Calculated bulk modulus, longitudinal speed of sound, volume per atom and shear modulus of crystals of space group Pmmn

This table gives bulk modulus, longitudinal speed of sound, volume per atom and shear modulus for 6 crystals of space group Pmmn, all values calculated with r2SCAN in VASP.

<table>
<tr><th>crystal</th><th>bulk modulus (GPa)</th><th>longitudinal speed of sound (km/s)</th><th>volume per atom (Å³)</th><th>shear modulus (GPa)</th></tr>
<tr><td>Zr2CN</td><td>246</td><td>8.4</td><td>12.6</td><td>183</td></tr>
<tr><td>Ta2O5</td><td>220</td><td>6.3</td><td>13.9</td><td>63</td></tr>
<tr><td>NiSi</td><td>184</td><td>6.7</td><td>11.3</td><td>78</td></tr>
<tr><td>AlNi</td><td>170</td><td>6.7</td><td>11.9</td><td>74</td></tr>
<tr><td>PdSi</td><td>165</td><td>5.6</td><td>14.2</td><td>59</td></tr>
<tr><td>Nb2O5</td><td>163</td><td>7.3</td><td>14.0</td><td>57</td></tr>
</table>

- The shear modulus broadly follows the bulk modulus: crystals whose bulk modulus is higher mostly have a higher shear modulus.
- The tendency does not hold for Ta2O5 and NiSi: the bulk modulus of Ta2O5 is higher (220 GPa against 184 GPa), while its shear modulus is lower (63 GPa against 78 GPa).
- The highest shear modulus, 183 GPa, belongs to Zr2CN, the lowest, 57 GPa, to Nb2O5.